Survey of crystals of space group P-3m1: density, volume per atom and formation energy

Calculations with PBEsol in VASP 6.6.1 give the density, volume per atom and formation energy of the 10 crystals of space group P-3m1 listed below. The mean atomic mass in the table follows from the formula alone and needs no calculation.

\begin{tabular}{lrrrr}
\hline
crystal & mean atomic mass (u) & density (g/cm³) & volume per atom (Å³) & formation energy (eV/atom) \\
\hline
FeNi4Pd & 66.2 & 9.671 & 11.36 & 0.06 \\
Ni2Au7Sn2Sb & 154.6 & 13.544 & 18.96 & 0.02 \\
CoCuSn2 & 90.0 & 8.646 & 17.28 & -0.08 \\
Li5In4 & 54.9 & 4.862 & 18.75 & -0.33 \\
Mg2Au3 & 127.9 & 10.844 & 19.58 & -0.39 \\
NiWP2 & 76.1 & 9.578 & 13.20 & -0.50 \\
TiNb3Al2Rh6 & 83.2 & 9.339 & 14.79 & -0.61 \\
Rb2LiRhCl6 & 49.3 & 3.295 & 24.87 & -1.51 \\
Ga2InBiO6 & 55.9 & 7.453 & 12.46 & -1.66 \\
Rb2PtF6 & 53.3 & 5.447 & 16.26 & -2.17 \\
\hline
\end{tabular}

As a rule, though not without exceptions, a higher density goes with a higher mean atomic mass in this table. The tendency does not hold for FeNi4Pd and CoCuSn2. The density of FeNi4Pd is higher (9.671 g/cm³ against 8.646 g/cm³), but its mean atomic mass is lower (66.2 u against 90.0 u).

Volume per atom: 17.28 Å³ for CoCuSn2, 11.36 Å³ for FeNi4Pd. This explains why CoCuSn2 is less dense than FeNi4Pd even with the heavier atoms, because density is mass per atom divided by volume per atom. Of all entries, Ni2Au7Sn2Sb shows the highest density and Rb2LiRhCl6 the lowest density. The 3 crystals that contain nickel have a mean density of 10.931 g/cm³, the others one of 7.127 g/cm³.